We ran PBEsol in the unnamed plane-wave code on 10 point defects in crystals that contain boron. What came out is the outward shift of the neighbours, maximum shift of a host atom, density of states near the Fermi level and defect formation energy you see in the table.

| crystal | crystal structure | defect | mean outward shift of neighbours (Å) | max. shift of a host atom (Å) | DOS within 0.4 eV of the Fermi level (states/eV per atom) | defect formation energy (eV) |
|---|---|---|---|---|---|---|
| Ta3B4 | Immm | B vacancy (9-fold site), cell of 34 atoms | 0.0 | 0.04 | 0.2 | 1.734 |
| FeCoB | Ima2 | Co-on-Fe antisite, +1.5% biaxial strain in the (001) plane, cell of 24 atoms | 0.0 | 0.02 | 0.9 | 0.221 |
| FeNiB | Ima2 | Ni-on-Fe antisite, cell of 24 atoms | 0.0 | 0.04 | 0.8 | −0.098 |
| InBP2 | R3m | P vacancy (4-fold site), cell of 27 atoms | 0.3 | 0.42 | 0.1 | −0.440 |
| Lu2AlGaB8 | Amm2 | Ga-on-Lu antisite, cell of 24 atoms | 0.0 | 0.10 | 0.2 | 4.844 |
| FeNi3B4 | Pm | Fe vacancy, cell of 31 atoms | 0.0 | 0.11 | 0.4 | 2.340 |
| MoB2 | P6_3/mmc | Mo vacancy, cell of 47 atoms | 0.0 | 0.08 | 0.3 | 2.127 |
| Fe2MoB4 | Immm | B vacancy (9-fold site), cell of 34 atoms | −0.1 | 0.09 | 0.6 | 1.477 |
| FeNiB2 | Amm2 | Fe vacancy, cell of 23 atoms | 0.0 | 0.09 | 0.4 | 1.857 |
| GaBSb2 | R3m | Sb-on-B antisite, cell of 28 atoms | 0.5 | 0.58 | 0.1 | 0.115 |

Put the density of states near the Fermi level next to the maximum shift of a host atom. Mostly, when one goes up, the other goes down. The trend isn't perfect. Compare the Fe vacancy in FeNi3B4 with the B vacancy in Ta3B4. Density of states near the Fermi level: 0.4 states/eV per atom and 0.2 states/eV per atom. Maximum shift of a host atom: 0.11 Å and 0.04 Å. So the Fe vacancy in FeNi3B4 has the higher density of states near the Fermi level, but its maximum shift of a host atom is larger. Average the maximum shift of a host atom over the 5 crystals that contain iron. You get 0.07 Å. Over the rest, 0.24 Å.

The defect energies are for neutral defects. The reference is the pure elements, which the atoms are exchanged with.